### Results for crystals that contain bismuth: minimum optical phonon frequencies

We calculate minimum optical phonon frequencies for 12 crystals that contain bismuth with MACE-MPA-0, running MACE 0.3.16, and list the results below. We take the mean atomic mass from the formula, not from the calculations.

\begin{tabular}{lrrr}
\hline
crystal & structure & mean atomic mass (u) & min. optical phonon at Γ (cm⁻¹) \\
\hline
Mg2Bi & antifluorite & 86 & 88 \\
ScInBi2O6 & R-3 & 67 & 83 \\
YV2BiO8 & I-4 & 44 & 76 \\
Ca4BiAsO & I4mm & 66 & 67 \\
Al4BiSbP2 & Pmm2 & 63 & 55 \\
Al4BiSb3 & Pmm2 & 85 & 53 \\
Ba3BiN & P6\_3/mmc & 127 & 18 \\
MgReBiSb & I4/mmm & 135 & -95 \\
GeSnBi2Sb2Se8 & P2 & 106 & -111 \\
BiSbO4 & P-4m2 & 66 & -140 \\
Li2GaBiO4 & P-3m1 & 45 & -146 \\
KGe2BiO6 & I-42m & 49 & -155 \\
\hline
\end{tabular}

For the minimum optical phonon frequency, Mg2Bi leads the table with 88 cm⁻¹, and KGe2BiO6 comes last with -155 cm⁻¹. The minimum optical phonon frequency does not follow the mean atomic mass in any clear way here. The mean atomic mass hardly separates ScInBi2O6 (67 u) from BiSbO4 (66 u). The minimum optical phonon frequency does, with 83 cm⁻¹ against -140 cm⁻¹. Any negative frequency in this table marks an imaginary mode, and an imaginary mode tells us the structure is not stable in this form.